## Calculated mean nearest-neighbour distances for crystals with the Heusler structure

Collected here are 12 crystals with the Heusler structure together with their mean nearest-neighbour distances, as calculated in CP2K with PBEsol. Only the mean atomic mass is not a calculated result. It is obtained from the formula.

| crystal | mean atomic mass (u) | mean nearest-neighbour distance (Å) |
|---|---|---|
| LiNi2Si | 38.10 | 2.38 |
| AlFe2Mo | 58.66 | 2.51 |
| HfAlNi2 | 80.71 | 2.61 |
| LiAl2Pt | 64.00 | 2.62 |
| AlRu2Mo | 81.27 | 2.63 |
| LiAl2Pd | 41.83 | 2.63 |
| LiGa2Pt | 85.37 | 2.64 |
| TiAl2Pt | 74.23 | 2.68 |
| LiCdPd2 | 83.05 | 2.70 |
| LiIn2Pt | 107.92 | 2.83 |
| Li2AgBi | 82.68 | 2.88 |
| HfAu2Sn | 172.78 | 2.94 |

Among these crystals, LiNi2Si has the smallest mean nearest-neighbour distance, 2.38 Å, and HfAu2Sn the largest, 2.94 Å. The mean nearest-neighbour distance and the mean atomic mass largely go together: a larger mean nearest-neighbour distance usually comes with a higher mean atomic mass. Not every pair fits, however. Compared with HfAlNi2, LiAl2Pd has the larger mean nearest-neighbour distance, 2.63 Å against 2.61 Å, and still its mean atomic mass of 41.83 u is lower than the 80.71 u of HfAlNi2. The mean nearest-neighbour distance rises step by step along LiAl2Pt 2.62 Å, LiGa2Pt 2.64 Å, LiIn2Pt 2.83 Å, where one element is replaced by the next one down its group.